The table below lists the Young's modulus and density of 13 crystals that contain tellurium, calculated with Stillinger-Weber in LAMMPS.

| crystal | Young's modulus (GPa) | density (g/cm³) |
|---|---|---|
| CdHg2Te3 (Cm) | 42.99 | 7.34 |
| Zn3HgTe4 (P-43m) | 52.64 | 6.36 |
| Zn2CdHgTe2Se2 (Pmm2) | 60.71 | 6.35 |
| Cd5HgTe6 (P3m1) | 49.44 | 6.23 |
| Zn5HgTe5S (Cm) | 61.22 | 6.01 |
| Cd5TeSe3S (Pm) | 74.24 | 5.63 |
| Zn4Te3Se (Amm2) | 69.12 | 5.58 |
| Zn3Te2Se (P6_3mc) | 74.78 | 5.54 |
| ZnCd3TeSe2S (Pm) | 78.56 | 5.51 |
| Zn4TeSe3 (Amm2) | 87.35 | 5.34 |
| Zn3Te2S (C222) | 81.20 | 5.26 |
| Zn7Te2Se2S3 (Imm2) | 90.00 | 4.94 |
| Zn8TeSe2S5 (Pm) | 89.51 | 4.60 |

The table shows a tendency for the density to be lower in crystals whose Young's modulus is higher. One counterexample is Zn3HgTe4, whose Young's modulus of 52.64 GPa is higher than that of Cd5HgTe6 (49.44 GPa). Its density of 6.36 g/cm³ is nevertheless higher than the 6.23 g/cm³ found for Cd5HgTe6. The mean density is 6.46 g/cm³ among the 5 crystals that contain mercury and 5.30 g/cm³ among the others. Of all entries, CdHg2Te3 shows the highest density and Zn8TeSe2S5 the lowest, with values of 7.34 g/cm³ and 4.60 g/cm³.